Comparing mean nearest-neighbour distance, formation energy, net spin moment per atom and density across crystals that contain zinc

Here, 9 crystals that contain zinc are listed with their mean nearest-neighbour distance, formation energy, net spin moment per atom and density. Each value was computed with PBEsol in VASP 6.6.1.

| crystal | mean nearest-neighbour distance (Å) | formation energy (eV/atom) | net moment per atom (μB) | density (g/cm³) |
|---|---|---|---|---|
| V6Zn2SeC (P4/mmm) | 2.1890 | 0.33 | 0.23 | 5.93 |
| Zn2Ni5Cu (I4/mmm) | 2.4878 | −0.12 | 0.13 | 9.18 |
| MnZnCd2O4 (P3m1) | 2.0457 | −1.16 | 0.60 | 5.96 |
| MnZnCdTe3 (Imm2) | 2.6871 | −0.22 | 0.83 | 5.54 |
| ZnCr4CoO8 (F-43m) | 1.9667 | −1.76 | 1.07 | 5.34 |
| MnZn3O4 (Pm-3m) | 2.1537 | −1.34 | 0.00 | 6.55 |
| Mn2ZnSe4 (spinel) | 2.4555 | −0.44 | 1.06 | 5.71 |
| Mg2ZnCoO4 (P4mm) | 2.0932 | −1.89 | 0.36 | 5.24 |
| MnZnAs (P4/nmm) | 2.5020 | 0.11 | 0.00 | 6.59 |

Most crystals with a larger net spin moment per atom show a lower density. This does not have to hold for every pair. Comparing Mn2ZnSe4 and Mg2ZnCoO4 shows an exception. The net spin moment per atom is larger for Mn2ZnSe4 (1.06 μB) than for Mg2ZnCoO4 (0.36 μB). The density, however, is higher for Mn2ZnSe4 (5.71 g/cm³) than for Mg2ZnCoO4 (5.24 g/cm³).